## Volume per atom and Fermi velocity of crystals of space group P-3m1

The values in the following table are the volume per atom and Fermi velocity of 8 crystals of space group P-3m1. I obtained them from LDA calculations carried out in ABINIT 10.8.3. Of the quantities listed, only the mean atomic mass is not a calculated value, because it is given by the formula.

```
crystal  volume per atom (Å³)  mean atomic mass (u)  mean Fermi velocity (×10⁵ m/s)
VMoC2                    9.54                 42.73                           3.184
TiTaN2                   9.88                 64.21                           3.590
HfTaN2                  10.83                 96.86                           4.996
ZrTaN2                  11.12                 75.05                           5.076
HfMoC2                  11.38                 74.62                           3.403
NiCuSb2                 17.38                 91.44                           7.451
CuPdSb2                 19.10                103.37                           7.759
CuPtSb2                 19.38                125.54                           7.697
```

- The volume per atom ranges from 9.54 Å³ for VMoC2 to 19.38 Å³ for CuPtSb2.
- Where one crystal has a larger volume per atom than another, its mean atomic mass is usually higher too.
- The mean atomic mass of HfMoC2 is lower than that of HfTaN2 (74.62 u against 96.86 u), even though HfMoC2 has the larger volume per atom (11.38 Å³ against 10.83 Å³).
- Averaged over the 3 crystals that contain antimony, the volume per atom comes to 18.62 Å³, against 10.55 Å³ for the rest.